### Data set on crystals that contain oxygen: band gap and density

For 8 crystals that contain oxygen, the band gap and density were computed with PBE using VASP, and the results are collected in the following table. No calculation is involved in the mean atomic mass, which is determined by the formula. It cannot be concluded from these calculations that all of the crystals can be prepared, and some of them exist only on paper.

| crystal | band gap (eV) | mean atomic mass (u) | density (g/cm³) |
|---|---|---|---|
| KSrNbWO6 (F-43m) | 0.00 | 49.9 | 6.403 |
| HfNb3S4O4 (Cmmm) | 0.00 | 54.1 | 5.636 |
| CrInFeO4 (R3m) | 0.00 | 41.0 | 5.557 |
| La2PdO4 (I4/mmm) | 0.00 | 64.0 | 7.095 |
| LuBiO3 (P3m1) | 1.98 | 86.4 | 10.050 |
| KHf2BiO6 (P4/mmm) | 2.12 | 70.1 | 8.306 |
| Sc3InO6 (R3) | 3.82 | 34.6 | 4.670 |
| YScSi2O7 (C2/c) | 4.38 | 27.5 | 3.620 |

In general, the density is higher where the mean atomic mass is higher. This does not hold for HfNb3S4O4 compared with KSrNbWO6. With a higher mean atomic mass, 54.1 u versus 49.9 u, HfNb3S4O4 nonetheless has a lower density, 5.636 g/cm³ versus 6.403 g/cm³.

Although the atoms of HfNb3S4O4 are heavier, it is the less dense of the two, because they take up more room: 15.95 Å³ per atom against 12.95 Å³ for KSrNbWO6. The lowest density was calculated for YScSi2O7, 3.620 g/cm³, whereas LuBiO3 reaches the highest density in the set, 10.050 g/cm³.